The following table holds results for 10 crystals that contain oxygen, namely their maximum zone-centre phonon frequency without LO shift, density, bulk modulus and volume per atom. These were computed with PET-OMat-S in UPET 0.3.1.

| crystal | max. phonon at Γ, no LO shift (cm⁻¹) | density (g/cm³) | bulk modulus (GPa) | volume per atom (Å³) |
|---|---|---|---|---|
| CaCdO2 (P-3m1) | 432.47 | 4.68 | 92 | 16.38 |
| LaFeRu2O6 (R3) | 564.04 | 6.90 | 169 | 11.87 |
| La2VCuO6 (P4/mmm) | 621.83 | 6.72 | 164 | 12.07 |
| AlFeBi2O6 (R3) | 665.32 | 8.16 | 116 | 12.14 |
| CaCr4CoO8 (F-43m) | 686.04 | 4.44 | 156 | 11.61 |
| TiTaO4 (Pmmm) | 706.06 | 7.07 | 218 | 11.47 |
| Cd2WGeO6 (R3) | 779.12 | 6.76 | 90 | 14.17 |
| Hf2SiGeO8 (Pm) | 840.49 | 7.52 | 220 | 10.77 |
| W3MoO12 (Cmmm) | 975.34 | 6.12 | 213 | 14.24 |
| Ta2NbPO10 (Cm) | 991.63 | 6.43 | 129 | 11.92 |

In this table, a higher bulk modulus mostly goes along with a smaller volume per atom. One exception is W3MoO12 compared with Ta2NbPO10: its bulk modulus is higher, 213 GPa against 129 GPa, but its volume per atom of 14.24 Å³ is larger than the 11.92 Å³ of Ta2NbPO10. The highest bulk modulus in the table belongs to Hf2SiGeO8 (220 GPa), and the lowest to Cd2WGeO6 (90 GPa).